Below are 11 crystals of three elements with their band gaps, as calculated using GPAW 26.7.0 with PBEsol. Relaxation of the crystal structures had been carried out with PBE beforehand. The column for mean atomic mass follows from each formula and is not an output of the calculations.

```
crystal             band gap (eV)  mean atomic mass (u)
SrBe3O4 (P-62c)              4.00                 22.33
GaBiO4 (P3_121)              0.99                 57.12
ScAlN2 (I4_1/amd)            0.86                 24.99
GeSn3O8 (Immm)               0.57                 46.40
AlIn3N4 (P-43m)              0.37                 53.43
Cd2SnO4 (Pbam)               0.29                 58.22
Ga2InSb3 (P3m1)              0.00                103.26
Fe3Co3Pt2 (P-4m2)            0.00                 91.81
TaNbCo6 (P-6m2)              0.00                 78.43
CdPbSe2 (P4/mmm)             0.00                119.39
BaZrTe3 (P6_3/mmc)           0.00                122.27
```

Where mean atomic mass is higher, band gap is usually smaller. One exception: GaBiO4 has the higher mean atomic mass (57.12 u against 46.40 u for GeSn3O8), yet its band gap (0.99 eV) is larger than that of GeSn3O8 (0.57 eV).